For 9 crystals of space group Cmcm, mean nearest-neighbour distance and density were calculated with revTPSS in VASP and are tabulated below.

| crystal | mean nearest-neighbour distance (Å) | density (g/cm³) |
|---|---|---|
| TlI | 3.37 | 7.07 |
| SrSi | 2.86 | 3.50 |
| Sn | 2.83 | 5.19 |
| AlSb | 2.80 | 5.42 |
| CaSi | 2.76 | 2.41 |
| Zr3BiN | 2.43 | 8.83 |
| Zr3AlN | 2.39 | 6.04 |
| Si | 2.34 | 2.16 |
| MoB | 2.08 | 8.64 |

Across the table, the mean nearest-neighbour distance gives little indication of the density. The density is highest for Zr3BiN, at 8.83 g/cm³, and lowest for Si, at 2.16 g/cm³.